# Films with (001) faces that contain selenium: calculated electron affinity, surface energy, ionisation energy and minimum direct gap

What follows is a table of 14 films with (001) faces that contain selenium with their electron affinity, surface energy, ionisation energy and minimum direct gap. None of the values is measured. All were calculated at the PBEsol level using VASP 6.6.1.

| crystal | crystal structure | film | electron affinity (eV) | surface energy (J/m²) | ionisation energy (eV) | minimum direct gap (eV) |
|---|---|---|---|---|---|---|
| BaSe(001) | rock salt | 9.9 Å | 2.45 | 0.330 | 4.24 | 1.793 |
| BaSeS3(001) | P2_1/m | 6.8 Å | 3.71 | 0.182 | 4.98 | 1.323 |
| LuAgSe2(001) | P2_12_12_1 | 13.4 Å | 4.78 | 0.524 | 5.82 | 1.031 |
| Pb4TeSe2S(001) | C2/m | 14.2 Å | 4.30 | 0.475 | 5.31 | 1.029 |
| Ag2SeO4(001) | Fddd | 6.3 Å | 5.69 | 0.339 | 6.67 | 0.980 |
| KHgSe(001) | C2/m | 14.5 Å | 2.48 | 0.150 | 3.29 | 0.951 |
| PbSe(001) | rock salt | 12.2 Å | 3.62 | 0.234 | 4.46 | 0.841 |
| PdSeS(001) | P2_1/c | 5.8 Å | 4.67 | 0.414 | 5.25 | 0.791 |
| InSe(001) | Pnnm | 6.2 Å | 4.68 | 0.547 | 5.35 | 0.731 |
| Pb3Te2Se(001) | Immm | 13.4 Å | 4.28 | 0.366 | 4.59 | 0.466 |
| PdPtSe2S2(001) | P2_1/c | 11.2 Å | 4.85 | 0.735 | 5.10 | 0.258 |
| Co2GeSeS2(001) | P2_1 | 11.1 Å | 4.96 | 0.913 | 5.12 | 0.241 |
| KVSe2(001) | C2/c | 5.2 Å | 3.73 | 0.766 | 3.96 | 0.229 |
| OsSe2(001) | Pa-3 | 5.9 Å | 4.59 | 1.310 | 4.81 | 0.227 |

The highest surface energy in the table belongs to OsSe2(001), at 1.310 J/m², and the lowest to KHgSe(001), at 0.150 J/m². As a rule, though not a strict one, the crystals with a larger minimum direct gap are those with a lower surface energy. The tendency does not always hold. For LuAgSe2(001) the minimum direct gap is 1.031 eV, for PbSe(001) it is 0.841 eV. The surface energy of LuAgSe2(001) is 0.524 J/m², which is higher than the 0.234 J/m² of PbSe(001). We see the same kind of departure with BaSe(001) and KHgSe(001). Here the minimum direct gap is larger for BaSe(001) (1.793 eV) than for KHgSe(001) (0.951 eV), and still the surface energy of BaSe(001) is higher, at 0.330 J/m² as opposed to 0.150 J/m² for KHgSe(001). A close match in minimum direct gap does not guarantee one in surface energy. KVSe2(001) and OsSe2(001), at 0.229 eV and 0.227 eV, have surface energies of 0.766 J/m² and 1.310 J/m².